The table holds density, lattice parameter a and formation energy for 9 crystals of space group R3 that contain selenium. The values come from PET-OMAD-S calculations run in UPET 0.3.1. No calculation lies behind the mean atomic mass. The formula fixes it.

\begin{tabular}{lrrrr}
\hline
crystal & mean atomic mass (u) & density (g/cm³) & a (Å) & formation energy (eV/atom) \\
\hline
Mg4Si3GeSe12 & 60.09 & 4.7 & 6.539 & -0.550 \\
Al2GaInSe6 & 71.23 & 5.4 & 6.544 & -0.601 \\
Mg4SiGe3Se12 & 64.54 & 4.9 & 6.588 & -0.515 \\
Sc2AlGaSe6 & 66.04 & 4.9 & 6.591 & -1.100 \\
ScAlGaInSe6 & 73.03 & 5.4 & 6.637 & -0.805 \\
AlGaIn2Se6 & 80.02 & 5.8 & 6.690 & -0.516 \\
Zn6TeSe5 & 76.23 & 5.4 & 6.975 & -0.615 \\
Cd6TeSe5 & 99.74 & 5.7 & 7.529 & -0.528 \\
Hg6TeSe5 & 143.83 & 8.0 & 7.577 & -0.185 \\
\hline
\end{tabular}

The largest lattice parameter a in the table belongs to Hg6TeSe5 (7.577 Å), the smallest to Mg4Si3GeSe12 (6.539 Å). On the whole, sorting by lattice parameter a also sorts by mean atomic mass, with some departures.

Mg4SiGe3Se12 and Al2GaInSe6 do not fit. The lattice parameter a is larger for Mg4SiGe3Se12 (6.588 Å against 6.544 Å), while the mean atomic mass of Mg4SiGe3Se12 is lower (64.54 u against 71.23 u). For the 3 crystals that contain tellurium, the mean lattice parameter a is 7.360 Å, against 6.598 Å for the others. Down the group, lattice parameter a rises at each step: Zn6TeSe5 6.975 Å, Cd6TeSe5 7.529 Å, Hg6TeSe5 7.577 Å.